### The lattice parameter a, Poisson's ratio and shear modulus of crystals of the Cu3Au type

The table lists 8 crystals of the Cu3Au type. For each one it gives the lattice parameter a, Poisson's ratio and shear modulus. All values were calculated with PET-OMAD-S in UPET 0.3.1.

| crystal | a (Å) | Poisson's ratio | shear modulus (GPa) |
|---|---|---|---|
| Sr3Ca | 5.802 | 0.271 | 7.0 |
| CaAg3 | 4.283 | 0.442 | 7.9 |
| Li3Cu | 3.905 | 0.307 | 11.9 |
| LaSn3 | 4.739 | 0.371 | 16.5 |
| NaGe3 | 4.217 | 0.332 | 19.8 |
| V3Cu | 3.688 | 0.443 | 21.7 |
| LuGa3 | 4.147 | 0.296 | 33.6 |
| CuPt3 | 3.840 | 0.358 | 74.1 |

The lattice parameter a ranges from 3.688 Å for V3Cu up to 5.802 Å for Sr3Ca. In most cases, the crystal with the higher shear modulus has the smaller lattice parameter a. The tendency does not hold for NaGe3 and Li3Cu. With 19.8 GPa against 11.9 GPa, NaGe3 has the higher shear modulus, but with 4.217 Å against 3.905 Å, its lattice parameter a is larger. Group the crystals by whether they contain copper. The 3 that do have a mean lattice parameter a of 3.811 Å. The others have 4.638 Å.